This table contains 19 crystals that contain tin. Their volume per atom and density were computed in MACE 0.3.16 with MACE-MPA-0+D3(BJ). The mean atomic mass is included for reference and follows from the formula rather than from the calculations.

```json
[
  {"crystal": "SnPbO3", "structure": "P4mm", "volume per atom (Å³)": 13.97, "density (g/cm³)": 8.89, "mean atomic mass (u)": 74.78},
  {"crystal": "Ba3HfSn2O9", "structure": "P-3m1", "volume per atom (Å³)": 14.44, "density (g/cm³)": 7.45, "mean atomic mass (u)": 64.79},
  {"crystal": "GeSnBi4Te8", "structure": "Cm", "volume per atom (Å³)": 32.60, "density (g/cm³)": 7.45, "mean atomic mass (u)": 146.29},
  {"crystal": "CaSnBi2O6", "structure": "R-3", "volume per atom (Å³)": 15.13, "density (g/cm³)": 7.38, "mean atomic mass (u)": 67.27},
  {"crystal": "Hf2Sn2Se7S", "structure": "Cm", "volume per atom (Å³)": 25.17, "density (g/cm³)": 6.48, "mean atomic mass (u)": 98.27},
  {"crystal": "CdSnO2", "structure": "Imma", "volume per atom (Å³)": 17.14, "density (g/cm³)": 6.37, "mean atomic mass (u)": 65.78},
  {"crystal": "ZnHgSnTe3", "structure": "Cm", "volume per atom (Å³)": 34.26, "density (g/cm³)": 6.20, "mean atomic mass (u)": 127.91},
  {"crystal": "KLaZrSnO6", "structure": "I-4", "volume per atom (Å³)": 13.69, "density (g/cm³)": 5.87, "mean atomic mass (u)": 48.39},
  {"crystal": "CaSn3Se4", "structure": "Pm-3m", "volume per atom (Å³)": 26.44, "density (g/cm³)": 5.59, "mean atomic mass (u)": 89.01},
  {"crystal": "Si2GeSn3N8", "structure": "Pm", "volume per atom (Å³)": 13.66, "density (g/cm³)": 5.18, "mean atomic mass (u)": 42.64},
  {"crystal": "CaSnO3", "structure": "P4mm", "volume per atom (Å³)": 13.50, "density (g/cm³)": 5.09, "mean atomic mass (u)": 41.36},
  {"crystal": "Sn3Se2S4", "structure": "P3m1", "volume per atom (Å³)": 23.52, "density (g/cm³)": 5.04, "mean atomic mass (u)": 71.37},
  {"crystal": "NaSnN", "structure": "P6_3mc", "volume per atom (Å³)": 17.19, "density (g/cm³)": 5.01, "mean atomic mass (u)": 51.90},
  {"crystal": "Sn2SeS3", "structure": "Pm", "volume per atom (Å³)": 23.03, "density (g/cm³)": 4.96, "mean atomic mass (u)": 68.76},
  {"crystal": "Ti3SnO8", "structure": "Immm", "volume per atom (Å³)": 10.97, "density (g/cm³)": 4.92, "mean atomic mass (u)": 32.53},
  {"crystal": "HfSn3S8", "structure": "P-3m1", "volume per atom (Å³)": 22.32, "density (g/cm³)": 4.90, "mean atomic mass (u)": 65.92},
  {"crystal": "ZrSn2S6", "structure": "P-3m1", "volume per atom (Å³)": 21.94, "density (g/cm³)": 4.38, "mean atomic mass (u)": 57.89},
  {"crystal": "TiSnS4", "structure": "P-3m1", "volume per atom (Å³)": 20.32, "density (g/cm³)": 4.02, "mean atomic mass (u)": 49.14},
  {"crystal": "SnH4N2F2", "structure": "C2/m", "volume per atom (Å³)": 9.64, "density (g/cm³)": 3.61, "mean atomic mass (u)": 20.97}
]
```

A tendency is seen for the mean atomic mass to rise with the volume per atom: a larger volume per atom mostly goes with a higher mean atomic mass. This tendency is not followed by ZrSn2S6 and SnPbO3. Although ZrSn2S6 has the larger volume per atom (21.94 Å³, compared with 13.97 Å³ for SnPbO3), its mean atomic mass of 57.89 u is lower than the 74.78 u of SnPbO3.

Among the crystals, 7 contain oxygen. Their mean volume per atom is 14.12 Å³, against 22.51 Å³ for the remainder. Of all entries, ZnHgSnTe3 has the largest volume per atom, at 34.26 Å³, while SnH4N2F2 has the smallest, at 9.64 Å³.